We have now completed optB88-vdW calculations in SIESTA for 12 crystals of four elements, and the table below gives the resulting bulk modulus and effective hole mass for each of them.

| crystal | bulk modulus (GPa) | hole mass (mₑ) |
|---|---|---|
| YScAlN3 (P3m1) | 190.8 | 0.432 |
| Sc2AlInN4 (Cmmm) | 189.2 | 0.286 |
| Sc2AsPO8 (I-4m2) | 157.2 | 2.774 |
| Ba2TiPbO6 (Fm-3m) | 130.7 | 1.274 |
| GaBAsP (R3m) | 90.2 | 0.206 |
| InBSbP (R3m) | 67.7 | 0.124 |
| Zn6Te2Se3S (P3m1) | 63.1 | 0.218 |
| ZnBeTeSe (P3m1) | 56.9 | 0.333 |
| Pb2SeSO6 (Pm) | 56.8 | 2.415 |
| Mg5TeSe2S2 (I-4m2) | 45.5 | 0.699 |
| VCu3SeS3 (R3m) | 45.1 | 0.710 |
| Ca2H2BrCl (P4mm) | 39.0 | 0.853 |

The largest effective hole mass in the table belongs to Sc2AsPO8 (2.774 mₑ), and the smallest to InBSbP (0.124 mₑ). We see no clear relation between the bulk modulus and the effective hole mass in this table.

Although the bulk modulus of ZnBeTeSe (56.9 GPa) is very close to that of Pb2SeSO6 (56.8 GPa), the two differ clearly in effective hole mass, with 0.333 mₑ against 2.415 mₑ. If we group together the 3 crystals that contain oxygen, their mean effective hole mass comes to 2.154 mₑ, while the other crystals average 0.429 mₑ. Calculations of this kind do not show whether all of these crystals can actually be made, and some of them exist only on paper.